Effective electron mass and band gap of crystals of four elements

Using GPAW and PBEsol+D3(BJ), the effective electron mass and band gap were calculated for 11 crystals of four elements. The results are tabulated below. The crystal structures used here had previously been relaxed with PBE+D3(BJ).

| crystal | electron mass (mₑ) | band gap (eV) |
|---|---|---|
| GaIn3Se2S2 (P3m1) | 0.09 | 0.482 |
| GaInSeS (R3m) | 0.11 | 0.679 |
| CuSbCl2F2 (Pmn2_1) | 0.62 | 0.949 |
| Ga6In2Se5S3 (P3m1) | 0.12 | 0.674 |
| CuSbBr2F2 (Pmn2_1) | 0.63 | 0.860 |
| CaMgCd2Cl8 (P2/m) | 0.45 | 3.668 |
| AlGa2B3N6 (Amm2) | 0.48 | 2.183 |
| InBAsN (P-6m2) | 0.18 | 0.640 |
| Al2GaBN4 (P-6m2) | 0.28 | 1.994 |
| GaInSeS (P-6m2) | 0.10 | 0.565 |
| AlBAsN (P-6m2) | 0.16 | 0.629 |

Taken as a whole, the entries with a larger effective electron mass also show a larger band gap in most cases. The trend does not hold for CuSbBr2F2 and CaMgCd2Cl8. Although the effective electron mass of CuSbBr2F2 is larger (0.63 mₑ compared with 0.45 mₑ), its band gap of 0.860 eV is smaller than the 3.668 eV of CaMgCd2Cl8. The effective electron mass is largest for CuSbBr2F2 and smallest for GaIn3Se2S2, with values of 0.63 mₑ and 0.09 mₑ respectively.